Table of density of states near the Fermi level, net spin moment per atom and degree of spin polarisation near the Fermi level for crystals of space group R3

Listed below are 7 crystals of space group R3 with their density of states near the Fermi level, net spin moment per atom and degree of spin polarisation near the Fermi level, as calculated with LDA in VASP 6.6.1. The crystal structures had been relaxed beforehand with PBEsol. The calculations did not settle whether each of these crystals can be made. Some of them exist only on paper.

| crystal | DOS within 0.2 eV of the Fermi level (states/eV per atom) | net moment per atom (μB) | degree of spin polarisation (%) |
|---|---|---|---|
| FeRuBi2O6 | 0.751 | 0.373 | 8 |
| Co3RuSi4 | 0.699 | 0.057 | 15 |
| Co3RuSi3Ge | 0.711 | 0.082 | 21 |
| GaCo4Ge3 | 0.870 | 0.083 | 24 |
| Fe3TeO6 | 0.681 | 0.406 | 55 |
| TiFe2BiO6 | 0.692 | 0.899 | 75 |
| ScRuBi2O6 | 0.461 | 0.100 | 76 |

A higher degree of spin polarisation near the Fermi level mostly went together with a lower density of states near the Fermi level. The tendency did not hold for GaCo4Ge3 and Co3RuSi4. With a higher degree of spin polarisation near the Fermi level (24 % against 15 %), GaCo4Ge3 nevertheless had the higher density of states near the Fermi level of the two (0.870 states/eV per atom against 0.699 states/eV per atom). A mean degree of spin polarisation near the Fermi level of 54 % was found for the 4 crystals that contain oxygen, compared with 20 % for the remainder.